**Shear modulus and transverse speed of sound calculated for crystals that contain zirconium**

In this example, 20 crystals that contain zirconium are compared. Their shear modulus and transverse speed of sound were calculated with LDA, using CP2K 2026.2.

```
crystal                shear modulus (GPa)  transverse speed of sound (km/s)
ZrC (rock salt)                      179.6                             5.105
Zr4CN3 (Pm-3m)                       179.8                             4.935
ZrTiAl6 (I4mm)                        92.6                             4.827
ZrSiS (P4/nmm)                       104.3                             4.492
ZrGeO4 (Cmmm)                        111.6                             4.376
ZrO2 (fluorite)                      120.2                             4.315
ZrSi (Pnma)                          103.3                             4.201
ZrTiCo2P2 (P-4m2)                    104.4                             4.027
ZrSnO4 (P2_1/c)                      100.5                             3.831
ZrTiCo2As2 (P-4m2)                    97.0                             3.565
ZrCoAs (half-Heusler)                 93.3                             3.421
ZrS (rock salt)                       70.9                             3.410
ZrGeO4 (I-4m2)                        57.4                             3.317
ZrTiCo2Sb2 (P-4m2)                    83.5                             3.202
ZrSi (rock salt)                      53.2                             3.161
ZrSiO4 (F-43m)                        19.6                             2.975
ZrNi3 (Cu3Au type)                    77.5                             2.921
ZrSiTe (P4/nmm)                       49.5                             2.748
ZrZn3 (Cu3Au type)                    55.5                             2.688
ZrSe2 (P2_1/c)                        30.4                             2.214
```

The highest transverse speed of sound in the table is found for ZrC (5.105 km/s), and the lowest transverse speed of sound for ZrSe2 (2.214 km/s). It can be seen that shear modulus and transverse speed of sound mostly rise together: the crystals with a higher shear modulus usually have a higher transverse speed of sound. Not all crystals follow the trend, as ZrTiCo2P2 and ZrTiAl6 show. The shear modulus is higher for ZrTiCo2P2 (104.4 GPa versus 92.6 GPa), but the transverse speed of sound of ZrTiCo2P2, 4.027 km/s, is lower than that of ZrTiAl6, 4.827 km/s.